For 6 silver-doped crystals that contain oxygen, the maximum gap near the Fermi level and maximum atomic spin moment were calculated with r2SCAN, using VASP 6.6.1, and are listed in the table. All geometries had been relaxed with PBEsol prior to the calculations reported here.

| crystal | crystal structure | defect | max. gap near the Fermi level (eV) | max. spin moment of an atom (μB) |
|---|---|---|---|---|
| MnCuO2 | P-1 | Ag-doped, cell of 32 atoms | 0.78 | 3.669 |
| MnO | R-3m | Ag-doped, −3.6% biaxial strain in the (0001) plane, cell of 28 atoms | 0.87 | 4.435 |
| GeO2 | Pbcn | Ag-doped, cell of 24 atoms | 1.28 | 0.364 |
| CdHClO | P6_3mc | Ag-doped, cell of 32 atoms | 2.02 | 0.415 |
| SiGeO4 | C222_1 | Ag-doped, cell of 24 atoms | 2.11 | 0.210 |
| HfSiO4 | F-43m | Ag-doped, cell of 24 atoms | 2.48 | 0.196 |

The largest maximum atomic spin moment in the table belongs to Ag-doped MnO, at 4.435 μB, and the smallest to Ag-doped HfSiO4, at 0.196 μB. Crystals with a larger maximum gap near the Fermi level tend to have a smaller maximum atomic spin moment. Compare Ag-doped MnO with Ag-doped MnCuO2: the maximum gap near the Fermi level is 0.87 eV for Ag-doped MnO and 0.78 eV for Ag-doped MnCuO2, so Ag-doped MnO has the larger maximum gap near the Fermi level. Its maximum atomic spin moment, however, is larger, 4.435 μB against 3.669 μB.